# Calculated values of minimum direct gap, volume per atom and effective electron mass across crystals of three elements

The data set covers 11 crystals of three elements. For each of them the minimum direct gap, volume per atom and effective electron mass were calculated in SIESTA with LDA, and the results are listed in the table.

```
crystal           minimum direct gap (eV)  volume per atom (Å³)  electron mass (mₑ)
AlB2N3 (Imm2)                       3.211                   7.1                 0.4
Mg3H3N (Pm-3m)                      3.456                  10.4                 0.3
SiSn3O8 (Cmmm)                      0.987                  10.9                 0.2
SrHfO3 (I4/mcm)                     4.085                  13.1                 0.6
CrW3O12 (Cm)                        0.989                  13.3                 0.5
LiBiO2 (P-6m2)                      1.473                  15.5                 1.7
Al2GaP3 (P3m1)                      1.685                  20.2                 0.4
Ga2In3P5 (I-4m2)                    0.969                  23.0                 0.1
Zn5HgSe6 (Pm)                       0.656                  23.3                 0.1
Cd3Te2Se (Imm2)                     0.536                  31.2                 0.1
Cd5Te4Se (I-4)                      0.634                  32.2                 0.1
```

The volume per atom ranges from 7.1 Å³ for AlB2N3 up to 32.2 Å³ for Cd5Te4Se. As a rule, though not without exceptions, the crystals whose volume per atom is larger are those whose minimum direct gap is smaller. An example that runs the other way is Al2GaP3, whose volume per atom of 20.2 Å³ is larger than the 10.9 Å³ of SiSn3O8, while its minimum direct gap, 1.685 eV, is larger than the 0.987 eV found for SiSn3O8. The 3 crystals that contain selenium have a mean volume per atom of 28.9 Å³, compared with 14.2 Å³ for the rest. With LDA, calculated volumes are usually a little smaller than the measured values, so the densities come out slightly high.